The table lists the effective electron mass, density and band gap of 12 crystals of space group P3m1 that contain chlorine. All values were calculated with PBE in GPAW 26.7.0.

| crystal | electron mass (mₑ) | density (g/cm³) | band gap (eV) |
|---|---|---|---|
| NaAuCl2 | 0.14 | 4.273 | 0.30 |
| CuAgCl2 | 0.20 | 4.312 | 0.32 |
| Pb2SbCl | 0.35 | 6.324 | 0.43 |
| Cu2BrCl | 0.17 | 4.595 | 0.44 |
| LiCrAsCl | 1.02 | 3.889 | 0.80 |
| Na2AuBr2Cl | 0.35 | 4.744 | 1.24 |
| Mg2AsCl | 0.19 | 2.798 | 1.28 |
| Na2CuBr2Cl | 0.31 | 3.601 | 1.37 |
| Li2CuBr2Cl | 0.34 | 3.796 | 1.83 |
| Na2InBr2Cl | 0.84 | 3.377 | 2.89 |
| Cs2ZnCdBr3Cl3 | 0.38 | 3.883 | 3.31 |
| Na2LiBr2Cl | 0.36 | 2.887 | 4.30 |

The highest density belongs to Pb2SbCl, at 6.324 g/cm³. The lowest density belongs to Mg2AsCl, at 2.798 g/cm³. In most cases a higher density goes with a smaller band gap. This is a tendency, not a law. Compare Cs2ZnCdBr3Cl3 and Mg2AsCl. The density of Cs2ZnCdBr3Cl3 is higher: 3.883 g/cm³ against 2.798 g/cm³. But its band gap is larger: 3.31 eV against 1.28 eV. A close density does not imply a close band gap. For LiCrAsCl the values are 3.889 g/cm³ and 0.80 eV. For Cs2ZnCdBr3Cl3 they are 3.883 g/cm³ and 3.31 eV. PBE usually gives band gaps below the measured ones. PBE usually gives volumes slightly larger than measured. Densities are therefore slightly too low.